This section reports density of states near the Fermi level and work function of 6 films that contain zirconium, computed with rSCAN in GPAW. The input structures were relaxed with PBE prior to this work.

```
crystal          crystal structure                     film  DOS within 0.2 eV of the Fermi level (states/eV per atom)  work function (eV)
ZrN(001)                 rock salt                   11.5 Å                                                       0.34                 2.3
ZrNiGe2(100)                Pmn2_1                    7.9 Å                                                       0.49                 4.2
ZrNbCN(110)                 P4/mmm                    9.1 Å                                                       0.39                 3.0
ZrHf2TaSi4(100)                  –  11 Å, Ta at the surface                                                       0.40                 4.2
ZrSi(010)                        –   8 Å, Si at the surface                                                       0.43                 3.6
ZrHfSi2(100)                     –  11 Å, Zr at the surface                                                       0.47                 3.7
```

A larger work function mostly goes with a higher density of states near the Fermi level in this set. ZrHf2TaSi4(100) and ZrHfSi2(100) do not follow this tendency. ZrHf2TaSi4(100) has the larger work function (4.2 eV against 3.7 eV), but its density of states near the Fermi level (0.40 states/eV per atom) is lower than that of ZrHfSi2(100) (0.47 states/eV per atom). Averaged over the 3 crystals that contain silicon, the work function is 3.8 eV, against 3.2 eV for the remaining crystals.